# Crystals of three elements, Fermi velocities from calculation

For 12 crystals of three elements, Fermi velocities were computed at the LDA level using FLEUR and are summarized in the table. Crystal structures were relaxed beforehand with PBE+D3(BJ). The mean atomic mass is not a calculated quantity. It follows directly from the chemical formula.

| crystal | structure | mean Fermi velocity (×10⁵ m/s) | mean atomic mass (u) |
|---|---|---|---|
| AlCuO2 | P4/mmm | 1.82 | 31 |
| MgSiN2 | P-6m2 | 2.09 | 20 |
| ZnSnN2 | P-6m2 | 2.88 | 53 |
| Ni2TeSe | P4mm | 3.65 | 81 |
| TiSeS | P3m1 | 3.71 | 53 |
| HfSbCl | P3m1 | 4.00 | 112 |
| TaSbI | P3m1 | 4.12 | 143 |
| HgSiN2 | P-6m2 | 4.16 | 64 |
| SiPbSb2 | R3m | 5.36 | 120 |
| TaSbF | P3m1 | 5.92 | 107 |
| PdTeSe | P3m1 | 6.32 | 104 |
| HgSiSb2 | R3m | 9.18 | 118 |

In most cases the Fermi velocity is higher where the mean atomic mass is higher. Compared with PdTeSe, TaSbI has a higher mean atomic mass (143 u against 104 u), while its Fermi velocity is lower (4.12 ×10⁵ m/s against 6.32 ×10⁵ m/s). A second exception is HfSbCl against HgSiN2: the mean atomic mass of HfSbCl is higher (112 u against 64 u), yet its Fermi velocity is lower (4.00 ×10⁵ m/s against 4.16 ×10⁵ m/s).